The 9 point defects in crystals that contain tantalum below are listed with their outward shift of the neighbours and defect formation energy, computed by PBEsol in the unnamed plane-wave code.

```
crystal   crystal structure                                                defect  mean outward shift of neighbours (Å)  defect formation energy (eV)
HfTaNbC3               I4mm                   Ta-on-Hf antisite, cell of 30 atoms                                   0.0                         0.537
Ta3Nb                 Fm-3m  Ta vacancy (next to 4 Nb and 4 Ta), cell of 31 atoms                                  -0.2                         2.832
TaNbC2                 Pmma                          Nb vacancy, cell of 31 atoms                                   0.0                         5.338
Hf2Ta3C5               Immm                   Ta-on-Hf antisite, cell of 30 atoms                                   0.0                         0.689
Y2TaNbO8                 C2                   Ta-on-Nb antisite, cell of 48 atoms                                   0.0                        -0.520
TaNbW2                 P2/m                          Nb vacancy, cell of 31 atoms                                  -0.1                         3.888
TaNbVN3                 P-6                           V vacancy, cell of 35 atoms                                   0.1                         4.566
TaMoN2                P-3m1     Mo-on-Ta antisite (site 1 of 2), cell of 32 atoms                                   0.0                         0.911
HfTa4C5                C2/m     Hf-on-Ta antisite (site 1 of 2), cell of 30 atoms                                   0.0                        -0.727
```

No trend linking outward shift of the neighbours to defect formation energy is evident in the data. The defect energies given are for neutral defects, with atoms exchanged with the pure elements.